Below are 13 films that contain boron with their ionisation energy and electron affinity. All values were calculated with LDA in GPAW 26.7.0. These calculations start from structures relaxed earlier with PBEsol.

```
crystal             crystal structure                    film  ionisation energy (eV)  electron affinity (eV)
Sc2Al3B5N10(11-20)                  –  7 Å, Sc at the surface                   3.405                    1.55
Ca2ZrGeB2P2(100)                    –  8 Å, Zr at the surface                   3.433                    3.15
Al3B5Sb2N10(11-20)                  –  7 Å, Sb at the surface                   4.948                    3.06
InBSb2(11-20)                    P3m1                   4.0 Å                   4.959                    4.30
GaBSb2(11-20)                     R3m                   4.0 Å                   5.075                    4.11
AlBN2(11-20)                        –  7 Å, Al at the surface                   5.087                    3.21
Al2B3SbN6(11-20)                    –  9 Å, Sb at the surface                   5.154                    2.15
B4PN3(11-20)                     P3m1                   4.0 Å                   5.201                    5.05
Al2BSbAs2(100)                   Imm2                   7.8 Å                   5.314                    4.58
Al3B5As2N10(11-20)                  –  7 Å, As at the surface                   5.659                    3.73
In3BN4(10-10)                       –  12 Å, B at the surface                   5.769                    5.66
GaBSO2(010)                      Ima2                  18.0 Å                   6.433                    5.35
BN(110)                   zinc blende                  19.1 Å                   7.010                    4.58
```

- The electron affinity is largest for In3BN4(10-10), at 5.66 eV, and smallest for Sc2Al3B5N10(11-20), at 1.55 eV.
- Broadly, the higher the ionisation energy, the larger the electron affinity, though the rule is not strict.
- Al2B3SbN6(11-20) has a higher ionisation energy than InBSb2(11-20) (5.154 eV against 4.959 eV), but its electron affinity, 2.15 eV, is smaller than that of InBSb2(11-20), 4.30 eV.
- The mean electron affinity is 3.05 eV for the 6 crystals that contain aluminium and 4.60 eV for all the others.